Point defects in crystals that contain nitrogen and their maximum gap near the Fermi level and maximum atomic spin moment

This table contains 10 point defects in crystals that contain nitrogen. Their maximum gap near the Fermi level and maximum atomic spin moment were computed with RPBE in SIESTA 5.4.2. Prior to these calculations, the structures were relaxed with PBEsol.

| crystal | crystal structure | defect | max. gap near the Fermi level (eV) | max. spin moment of an atom (μB) |
|---|---|---|---|---|
| Sn3N4 | P6_3/m | C-doped, cell of 28 atoms | 0.3 | 0.79 |
| GaInN2 | Pmc2_1 | Ga vacancy, cell of 31 atoms | 0.4 | 0.59 |
| MgSiN2 | R3m | 7.14% C | 0.6 | 0.48 |
| ZrHf2Sn3N8 | P1 | Sn vacancy (site 3 of 3), cell of 27 atoms | 0.8 | 0.75 |
| Si3Ge3N8 | C2 | Sb-doped, cell of 28 atoms | 1.3 | 0.22 |
| ZnN2O6 | Pa-3 | Au-doped, cell of 36 atoms | 1.6 | 0.50 |
| Si3N4 | I-43d | Si-on-N antisite, cell of 28 atoms | 1.8 | 0.40 |
| Al2GaN3 | P3m1 | Cd-doped, cell of 24 atoms | 2.2 | 0.29 |
| Si4GeSnN8 | P1 | Ga-doped, cell of 28 atoms | 2.6 | 0.17 |
| ScAl5N6 | Cm | C-doped, cell of 36 atoms | 3.1 | 0.40 |

Crystals with a larger maximum gap near the Fermi level tend to have a smaller maximum atomic spin moment. One departure is seen for C-doped ScAl5N6, whose maximum gap near the Fermi level of 3.1 eV is larger than the 1.3 eV of Sb-doped Si3Ge3N8, while its maximum atomic spin moment of 0.40 μB is larger than the 0.22 μB of Sb-doped Si3Ge3N8. Values of maximum atomic spin moment extend from 0.17 μB, calculated for Ga-doped Si4GeSnN8, up to 0.79 μB, calculated for C-doped Sn3N4. The mean maximum atomic spin moment is 0.32 μB among the 4 crystals that contain silicon and 0.55 μB among the others.